Table of volume per atom, Debye temperature and Young's modulus, calculated with PET-MAD-S 1.6 in UPET, covering 14 crystals of space group Cm that contain selenium. Unlike the other columns, the mean atomic mass follows from the formula alone.

\begin{tabular}{lrrrr}
\hline
crystal & volume per atom (Å³) & mean atomic mass (u) & elastic Debye temperature (K) & Young's modulus (GPa) \\
\hline
Rb2Na2Se3S3 & 28.48 & 55.0 & 194.02 & 26 \\
Sn4Se3S5 & 24.86 & 72.7 & 261.80 & 65 \\
Ir3Te2Se4 & 21.15 & 127.5 & 267.53 & 127 \\
CsNa3Se6 & 28.83 & 67.6 & 175.12 & 26 \\
Mg3Zn2CdSe3S3 & 23.66 & 54.1 & 280.77 & 59 \\
Cd6TeSeS4 & 22.01 & 84.1 & 257.04 & 77 \\
Zn5Te4Se & 27.28 & 91.6 & 235.23 & 65 \\
Zn6Se5S & 22.24 & 68.3 & 283.35 & 76 \\
Cs3KSe6 & 37.44 & 91.2 & 123.65 & 16 \\
Zn3CdTeSeS2 & 23.93 & 72.4 & 252.47 & 63 \\
Ba4Y2ScInSe10 & 29.93 & 93.1 & 213.27 & 52 \\
Mg2ZnCdSe4 & 25.95 & 67.8 & 238.71 & 52 \\
Al4Cd2Se3S5 & 20.71 & 52.1 & 338.92 & 86 \\
Cs2Rb2Se3S3 & 34.55 & 77.0 & 154.13 & 21 \\
\hline
\end{tabular}

Of all entries, Al4Cd2Se3S5 shows the highest Debye temperature (338.92 K) and Cs3KSe6 the lowest (123.65 K). There is a general tendency here for a higher Debye temperature to go with a smaller volume per atom.

Against the trend, Mg3Zn2CdSe3S3 has a volume per atom of 23.66 Å³, larger than the 22.01 Å³ of Cd6TeSeS4, even though its Debye temperature of 280.77 K is higher than the 257.04 K of Cd6TeSeS4. The same happens with Zn6Se5S against Ir3Te2Se4. Zn6Se5S shows the higher Debye temperature, 283.35 K to 267.53 K, while its volume per atom of 22.24 Å³ is larger than the 21.15 Å³ of Ir3Te2Se4. For the 3 entries that contain caesium, the mean Debye temperature comes to 150.97 K, against 256.65 K for the others.